## Density of states near the Fermi level, substitution energy, change in volume per atom and distance to the site's neighbours in a set of arsenic-doped crystals

Below are 10 arsenic-doped crystals. Their density of states near the Fermi level, substitution energy, change in volume per atom and distance to the site's neighbours come from r2SCAN+D3(BJ) calculations carried out in the unnamed code.

| crystal | crystal structure | defect | DOS within 0.4 eV of the Fermi level (states/eV per atom) | substitution energy (eV) | change in volume (%) | mean distance to neighbours (Å) |
|---|---|---|---|---|---|---|
| PtTe2 | CdI2 type | As-doped, cell of 27 atoms | 0.31 | 0.232 | -1.5 | 2.57 |
| Hf3Te4S2 | P3m1 | As-doped, cell of 36 atoms | 0.15 | 0.756 | -0.8 | 2.61 |
| HfTe2 | CdI2 type | As-doped, cell of 27 atoms | 0.18 | 0.781 | -1.8 | 2.61 |
| TiMo3Te2Se6 | Imm2 | As-doped, cell of 24 atoms | 0.54 | 1.474 | -0.4 | 2.51 |
| W3MoTe4S4 | Pm | As-doped, cell of 24 atoms | 0.23 | 1.508 | -0.5 | 2.52 |
| TaSe2 | P-6m2 | As-doped, cell of 36 atoms | 0.64 | 1.637 | -0.5 | 2.55 |
| NbS2 | CdI2 type | As-doped, cell of 27 atoms | 0.51 | 1.660 | 0.2 | 2.58 |
| ZrSnSe2S2 | P2/m | As-doped, cell of 24 atoms | 0.17 | 1.815 | -1.0 | 2.72 |
| ZrTiSe4 | P2/m | As-doped, cell of 24 atoms | 0.22 | 1.939 | -1.5 | 2.60 |
| NbMoS4 | Cm | As-doped, cell of 36 atoms | 0.45 | 2.112 | -0.1 | 2.57 |

A larger distance to the site's neighbours tends to go with a lower density of states near the Fermi level in this table. For As-doped NbS2 and As-doped W3MoTe4S4, the distance to the site's neighbours is 2.58 Å and 2.52 Å, and the density of states near the Fermi level is 0.51 states/eV per atom and 0.23 states/eV per atom. Here the crystal with the larger distance to the site's neighbours has the higher density of states near the Fermi level, against the tendency. Of the crystals listed, 3 contain molybdenum. Their mean distance to the site's neighbours is 2.53 Å, compared with 2.61 Å for the others. Among these crystals, As-doped TiMo3Te2Se6 has the smallest distance to the site's neighbours, 2.51 Å, while that of As-doped ZrSnSe2S2 is largest, 2.72 Å. Only neutral defects appear, and their energies are taken relative to the pure elements.